For 14 crystals of three elements, the mean nearest-neighbour distance, formation energy, linear thermal expansion coefficient at 300 K and bulk modulus were calculated with PBEsol using Quantum ESPRESSO, and the results are given below.

```
crystal	mean nearest-neighbour distance (Å)	formation energy (eV/atom)	linear thermal expansion at 300 K (×10⁻⁶/K)	bulk modulus (GPa)
ZnBe2Cu3 (P-3m1)	2.335	-0.07	14.8	151.7
Sc2ZnCd (Heusler)	2.943	-0.33	12.0	80.2
NaZnP (P4/nmm)	2.635	-0.40	20.4	49.8
TiVC2 (P-6m2)	2.021	-0.50	4.3	232.5
ScCu2Si2 (I4/mmm)	2.416	-0.56	11.1	136.2
Sc3ZrRu4 (Im-3m)	2.754	-0.56	8.1	169.9
Ga2CdSe4 (I-4)	2.452	-0.59	8.6	37.5
HfTi3H8 (I4/mmm)	1.916	-0.60	5.7	150.5
HfAlPd2 (Heusler)	2.749	-0.84	11.7	174.6
BaCu2Se2 (I4/mmm)	2.648	-0.88	23.4	66.2
Na3LiTe2 (Pn-3m)	3.073	-0.89	30.8	21.6
TaNbP2 (Pc)	2.514	-1.07	5.1	210.9
Zr2CO (R-3m)	2.284	-1.91	6.9	216.7
BaSrF4 (P4/mmm)	2.549	-3.91	19.1	66.3
```

Na3LiTe2 had the largest linear thermal expansion coefficient at 300 K in the table (30.8 ×10⁻⁶/K), and TiVC2 had the smallest linear thermal expansion coefficient at 300 K (4.3 ×10⁻⁶/K). Bulk modulus and linear thermal expansion coefficient at 300 K tended to move in opposite directions: where the bulk modulus was higher, the linear thermal expansion coefficient at 300 K was mostly smaller. One exception was ZnBe2Cu3: its bulk modulus was higher than that of Ga2CdSe4 (151.7 GPa against 37.5 GPa), yet its linear thermal expansion coefficient at 300 K was larger (14.8 ×10⁻⁶/K against 8.6 ×10⁻⁶/K).